For 9 crystals that contain niobium, the formation energy and mean nearest-neighbour distance given below were calculated with PBEsol using VASP 6.6.1. The column for mean atomic mass reflects the formula alone, not the calculations.

```
crystal	structure	formation energy (eV/atom)	mean atomic mass (u)	mean nearest-neighbour distance (Å)
NbSbO4	P4/mmm	-1.9662	46.4	2.167
Nb4S5O5	P-1	-1.5355	43.7	2.050
Nb3C2N	P6_322	-0.8266	52.8	2.211
ScNbB2	Pmc2_1	-0.6509	39.9	2.128
Ta2NbC3	P-6m2	-0.4447	81.8	2.134
Nb3Si	Pm-3n	-0.4235	76.7	2.604
ZrTa2NbSi3Ge	Pm	-0.3897	87.9	2.598
TaNbAl10	R-3	-0.2200	45.3	2.737
Nb3In	Pm-3n	-0.0103	98.4	2.707
```

A higher formation energy tends to go with a larger mean nearest-neighbour distance. Although the formation energy of ScNbB2 is higher than that of NbSbO4 (-0.6509 eV/atom against -1.9662 eV/atom), its mean nearest-neighbour distance is smaller (2.128 Å against 2.167 Å). The comparison of Ta2NbC3 with Nb3C2N also runs counter to the tendency. The formation energy of Ta2NbC3 is higher (-0.4447 eV/atom against -0.8266 eV/atom), while its mean nearest-neighbour distance (2.134 Å) is smaller than that of Nb3C2N (2.211 Å). Averaged over the 3 crystals that contain tantalum, the formation energy is -0.3515 eV/atom, compared with -0.9022 eV/atom for the rest. Of the crystals listed, Nb3In has the highest formation energy (-0.0103 eV/atom) and NbSbO4 the lowest formation energy (-1.9662 eV/atom).